### Table of minimum direct gap and ionisation energy for films with (100) faces

We look at 9 films with (100) faces. The table gives their minimum direct gap and ionisation energy. The values were calculated in VASP 6.6.1 with PBE.

```
crystal           crystal structure                    film  minimum direct gap (eV)  ionisation energy (eV)
TiO2(100)                      C2/m                  11.7 Å                      2.9                    7.51
TiWO5(100)                   Pmn2_1                   9.5 Å                      1.6                    6.58
ZnSiO3(100)                    C2/m                  19.9 Å                      1.4                    6.43
KLi2PS4(100)                  I-42m                   9.8 Å                      2.6                    5.79
Al2GaAs3(100)                  Imm2                   8.1 Å                      1.4                    5.23
InAlN2(100)                  Pna2_1                  11.5 Å                      1.1                    5.22
CsRbGa2S4(100)                   C2                  10.6 Å                      2.5                    5.07
Si2GeC(100)                  Pmn2_1                   6.9 Å                      0.8                    4.81
Sr2ZnCdP2F2(100)                  –  8 Å, Cd at the surface                      0.5                    3.51
```

Of all the crystals, TiO2(100) has the highest ionisation energy. It is 7.51 eV. At the other end stands Sr2ZnCdP2F2(100), with 3.51 eV. As a rule, the minimum direct gap is larger in the crystals whose ionisation energy is higher. The rule is not strict. ZnSiO3(100) has a higher ionisation energy than CsRbGa2S4(100) (6.43 eV against 5.07 eV). Yet its minimum direct gap is smaller: 1.4 eV against 2.5 eV. On average, the ionisation energy is 6.84 eV for the crystals that contain oxygen, of which there are 3. It is 4.94 eV for the rest.